Each of the 16 films that contain manganese in the table was calculated with LDA in VASP 6.6.1, and the table gives the resulting maximum atomic spin moment and work function. The calculations start from structures that had previously been relaxed with PBE.

```
crystal        crystal structure                     film  max. spin moment of an atom (μB)  work function (eV)
CaMnSi(100)               P4/nmm                    5.9 Å                             2.072               3.363
Sr2MnO4(001)                   –  12 Å, Sr at the surface                             2.578               3.523
MnFe3Co(0001)                  –   8 Å, Mn at the surface                             3.644               3.942
Mg2MnAu(0001)                  –   8 Å, Mn at the surface                             3.905               3.961
TaMn(100)                   Cmmm                   11.1 Å                             3.328               3.966
CsMn2P2(101)              I4/mmm                    3.7 Å                             2.849               4.157
SrMnPbO4(001)                  –  12 Å, Pb at the surface                             2.587               4.384
MnBi(11-20)            NiAs type                    8.6 Å                             3.558               4.445
MnCuSb(100)                    –   8 Å, Mn at the surface                             3.535               4.550
Mn2SiGe(100)                P2_1                    9.2 Å                             2.684               4.565
MnGeSn(100)               P4/nmm                   10.8 Å                             2.586               4.609
MnGe(001)                  P2_13                    9.5 Å                             2.814               4.615
MnGaGe(100)               P4/nmm                    9.9 Å                             2.510               4.771
MnCoS2(11-20)               R-3m                    5.3 Å                             3.613               4.854
MnNiGe(11-20)           P6_3/mmc                    8.2 Å                             2.998               4.988
MnCo2Ni(110)                Pmm2                    8.2 Å                             3.448               5.073
```

The maximum atomic spin moment ranges from 2.072 μB for CaMnSi(100) to 3.905 μB for Mg2MnAu(0001). Within this set, there is no evident tendency linking work function with maximum atomic spin moment. The mean maximum atomic spin moment is 3.568 μB for the 3 crystals that contain cobalt and 2.923 μB for all other entries. For MnCuSb(100) and MnGeSn(100), the work function is nearly equal (4.550 eV against 4.609 eV), whereas the maximum atomic spin moment differs markedly (3.535 μB against 2.586 μB).